Mean nearest-neighbour distance and work function for a set of films that contain niobium

For 9 films that contain niobium, the mean nearest-neighbour distance and work function were calculated with LDA using Quantum ESPRESSO. The results are collected in the following table.

| crystal | crystal structure | film | mean nearest-neighbour distance (Å) | work function (eV) |
|---|---|---|---|---|
| Ti3NbN4(11-20) | R-3m | 7.4 Å | 2.01 | 3.6 |
| NbN(10-10) | NiAs type | 5.1 Å | 2.10 | 3.8 |
| Nb2N(11-20) | P-31m | 5.2 Å | 2.06 | 3.9 |
| NbP(110) | I4_1md | 5.8 Å | 2.44 | 4.1 |
| TaNbC2(11-20) | R-3m | 9.4 Å | 2.14 | 4.2 |
| ScNbCo2Sb2(11-20) | R3m | 6.3 Å | 2.45 | 4.4 |
| TaNbN2(11-20) | P-6m2 | 5.8 Å | 2.09 | 4.4 |
| NbMo5(010) | Cmmm | 13.3 Å | 2.66 | 4.8 |
| NbReW(001) | – | 13 Å, Nb at the surface | 2.68 | 4.9 |

On the whole, the mean nearest-neighbour distance is larger where the work function is larger, though the tendency is not strict. The tendency does not hold for TaNbN2(11-20) and NbP(110). Although the work function of TaNbN2(11-20) is larger (4.4 eV, compared with 4.1 eV), its mean nearest-neighbour distance of 2.09 Å is smaller than the 2.44 Å of NbP(110). The work function ranges from 3.6 eV for Ti3NbN4(11-20) to 4.9 eV for NbReW(001). Of the crystals in the table, 4 contain nitrogen. Their mean work function is 3.9 eV, while that of the other crystals is 4.5 eV.